**Films with (001) faces: calculated minimum direct gap and electron affinity**

This table covers 8 films with (001) faces. The columns give minimum direct gap and electron affinity, calculated with HSEsol using VASP. These calculations start from structures already relaxed with PBEsol.

| crystal | crystal structure | film | minimum direct gap (eV) | electron affinity (eV) |
|---|---|---|---|---|
| SiGe(001) | Pmma | 22.2 Å, H-capped | 1.3 | 3.635 |
| SnSO(001) | P2_13 | 8.6 Å | 1.6 | 5.163 |
| TiO2(001) | P4_2/mnm | 4.4 Å | 2.9 | 3.517 |
| MgHfTiO5(001) | C2/m | 10.1 Å | 3.6 | 3.474 |
| ZnO(001) | rock salt | 10.7 Å | 3.8 | 3.837 |
| HfGeO4(001) | P2/c | 7.4 Å | 4.3 | 2.670 |
| SnF2(001) | P2_12_12_1 | 12.3 Å | 5.1 | 1.995 |
| BeO(001) | P4_2/mnm | 9.4 Å | 7.0 | 1.278 |

The electron affinity and the minimum direct gap tend to move in opposite directions. ZnO(001) and TiO2(001) go against the tendency. The electron affinity is larger for ZnO(001), at 3.837 eV against 3.517 eV. Its minimum direct gap is still larger, at 3.8 eV against 2.9 eV. For the electron affinity, BeO(001) marks the low end of the table and SnSO(001) the high end.